In this section we turn to 14 films that contain antimony, whose electron affinity, surface energy and ionisation energy were calculated with PBEsol using VASP and are set out in the table below.

| crystal | crystal structure | film | electron affinity (eV) | surface energy (J/m²) | ionisation energy (eV) |
|---|---|---|---|---|---|
| Al4SbAs2P(11-20) | R3m | 6.1 Å | 5.14 | 0.77 | 5.2 |
| Al3Sb2P(100) | Imm2 | 6.3 Å | 5.13 | 0.72 | 5.2 |
| Ga5Sb2As2P(11-20) | R3m | 6.2 Å | 4.80 | 0.62 | 4.9 |
| GaInSb2(11-20) | R3m | 6.7 Å | 4.60 | 0.49 | 4.6 |
| ZnSnSb2(110) | I-42d | 8.9 Å | 4.48 | 0.54 | 4.5 |
| In5BiSb4(11-20) | R3m | 7.0 Å | 4.42 | 0.43 | 4.5 |
| Al6Sb3As2P(010) | Cm | 12.5 Å | 4.37 | 0.62 | 5.0 |
| Al2Ga3Sb5(11-20) | R3m | 8.7 Å | 4.11 | 0.57 | 4.7 |
| In5SbAs4(11-20) | R3m | 8.7 Å | 4.05 | 0.48 | 4.8 |
| CdSb(010) | Pbca | 12.4 Å | 4.04 | 0.39 | 4.4 |
| In2SbP(11-20) | R3m | 8.7 Å | 3.95 | 0.44 | 4.9 |
| Ga4CdSb4S(11-20) | R3m | 4.3 Å | 3.81 | 0.43 | 5.0 |
| Al4SbAsP2(11-20) | R3m | 4.0 Å | 3.80 | 0.62 | 5.7 |
| Al5SbAs4(100) | I-4m2 | 4.1 Å | 3.75 | 0.63 | 5.1 |

The ionisation energy and the surface energy tend to go together: where the ionisation energy is higher, the surface energy is mostly higher as well. A departure from this tendency is seen for Ga4CdSb4S(11-20) and ZnSnSb2(110). Of the two, Ga4CdSb4S(11-20) has the higher ionisation energy, 5.0 eV compared with 4.5 eV, whereas its surface energy, 0.43 J/m², is lower than the 0.54 J/m² of ZnSnSb2(110). The highest ionisation energy in the table belongs to Al4SbAsP2(11-20) and the lowest to CdSb(010), the two values being 5.7 eV and 4.4 eV. A mean ionisation energy of 5.2 eV is found for the 6 crystals that contain phosphorus, and of 4.7 eV for the rest.